Calculations with PBEsol in VASP 6.6.1 yield the electron affinity, ionisation energy and maximum atomic spin moment for 8 films with (001) faces. These values make up the table.

```json
[
  {"crystal": "K2MnF4(001)", "crystal structure": "I4/mmm", "film": "6.6 Å", "electron affinity (eV)": 1.10, "ionisation energy (eV)": 2.0, "max. spin moment of an atom (μB)": 4.533},
  {"crystal": "MnO2(001)", "crystal structure": "Pnma", "film": "9.3 Å", "electron affinity (eV)": 6.16, "ionisation energy (eV)": 6.4, "max. spin moment of an atom (μB)": 2.803},
  {"crystal": "YCrO3(001)", "crystal structure": "Pnma", "film": "5.2 Å", "electron affinity (eV)": 3.49, "ionisation energy (eV)": 4.0, "max. spin moment of an atom (μB)": 2.687},
  {"crystal": "MnF2(001)", "crystal structure": "rutile", "film": "6.6 Å", "electron affinity (eV)": 3.02, "ionisation energy (eV)": 4.6, "max. spin moment of an atom (μB)": 4.575},
  {"crystal": "LiCu2F5(001)", "crystal structure": "Cmcm", "film": "4.9 Å", "electron affinity (eV)": 7.26, "ionisation energy (eV)": 7.5, "max. spin moment of an atom (μB)": 0.676},
  {"crystal": "RbFeS2(001)", "crystal structure": "C2/c", "film": "9.5 Å", "electron affinity (eV)": 4.40, "ionisation energy (eV)": 4.5, "max. spin moment of an atom (μB)": 2.031},
  {"crystal": "GdScO3(001)", "crystal structure": "Pnma", "film": "10.9 Å", "electron affinity (eV)": 2.72, "ionisation energy (eV)": 5.6, "max. spin moment of an atom (μB)": 6.783},
  {"crystal": "MnWO4(001)", "crystal structure": "P2/c", "film": "10.0 Å", "electron affinity (eV)": 4.45, "ionisation energy (eV)": 5.3, "max. spin moment of an atom (μB)": 4.355}
]
```

On the whole, the crystals with the larger electron affinity are those with the smaller maximum atomic spin moment. One exception is MnO2(001). Its electron affinity of 6.16 eV exceeds the 4.40 eV of RbFeS2(001), but its maximum atomic spin moment (2.803 μB) is larger than that of RbFeS2(001) (2.031 μB).